Point defects in crystals that contain titanium: calculated density of states near the Fermi level, distance to the site's neighbours, maximum atomic spin moment and change in volume per atom

This table collects the density of states near the Fermi level, distance to the site's neighbours, maximum atomic spin moment and change in volume per atom of 6 point defects in crystals that contain titanium. Each value was calculated in VASP 6.6.1 with PBEsol.

```
crystal	crystal structure	defect	DOS within 0.4 eV of the Fermi level (states/eV per atom)	mean distance to neighbours (Å)	max. spin moment of an atom (μB)	change in volume (%)
HfTiV2O8	Immm	4.17% N	0.3	1.988	1.152	2.16
TiVBe4	F-43m	12.5% Zr	0.6	2.681	1.458	1.33
TiAu2	I4/mmm	11.1% Ta	0.7	2.813	0.311	0.43
ZrTi2N3	Immm	25% Mn	0.5	2.188	3.582	0.52
Ti3VSi4	Pmmm	8.33% Mn	0.7	2.672	1.901	-1.13
TiCrN2	P4/mmm	12.5% Mo	0.5	2.139	2.298	0.77
```

The table shows a tendency for the distance to the site's neighbours to be larger in crystals whose density of states near the Fermi level is higher. The comparison of Ti3VSi4 with 8.33% Mn with TiVBe4 with 12.5% Zr departs from the trend: the density of states near the Fermi level is 0.7 states/eV per atom for Ti3VSi4 with 8.33% Mn and 0.6 states/eV per atom for TiVBe4 with 12.5% Zr, but the distance to the site's neighbours is 2.672 Å and 2.681 Å, so Ti3VSi4 with 8.33% Mn has the smaller value. Among these crystals, TiAu2 with 11.1% Ta has the largest distance to the site's neighbours, at 2.813 Å, and HfTiV2O8 with 4.17% N the smallest, at 1.988 Å.